### Crystals that contain oxygen compared by minimum direct gaps

The table lists the minimum direct gaps of 13 crystals that contain oxygen, calculated with TASK in VASP. All structures were relaxed with r2SCAN before these calculations. We obtain the mean atomic mass from the formula, not from the calculations.

| crystal | structure | mean atomic mass (u) | minimum direct gap (eV) |
|---|---|---|---|
| Ba4Ta2O9 | P6_3/m | 70.3 | 5.501 |
| Ba2TiSnO6 | Fm-3m | 53.7 | 3.847 |
| ZrZnO3 | R-3 | 40.9 | 5.227 |
| Ba2TaAlO6 | Fm-3m | 57.9 | 4.697 |
| Nb2O5 | Pmmn | 38.0 | 3.916 |
| SeO2 | P2_12_12_1 | 37.0 | 4.196 |
| HfGeO4 | I4_1/a | 52.5 | 5.925 |
| Ba2HfTiO6 | Fm-3m | 59.7 | 3.405 |
| LaGaO3 | R-3c | 51.3 | 5.589 |
| TiO2 | rutile | 26.6 | 2.606 |
| SiO2 | P3_221 | 20.0 | 9.095 |
| Ca3HfTiO7 | I4mm | 38.2 | 2.966 |
| TeSeO6 | R-3 | 37.8 | 1.915 |

The minimum direct gap and the mean atomic mass show no clear relation in this table. SiO2 has the largest minimum direct gap in the table, 9.095 eV, and TeSeO6 the smallest, 1.915 eV. Averaged over the 4 crystals that contain titanium, the minimum direct gap is 3.206 eV. The remaining crystals average 5.118 eV.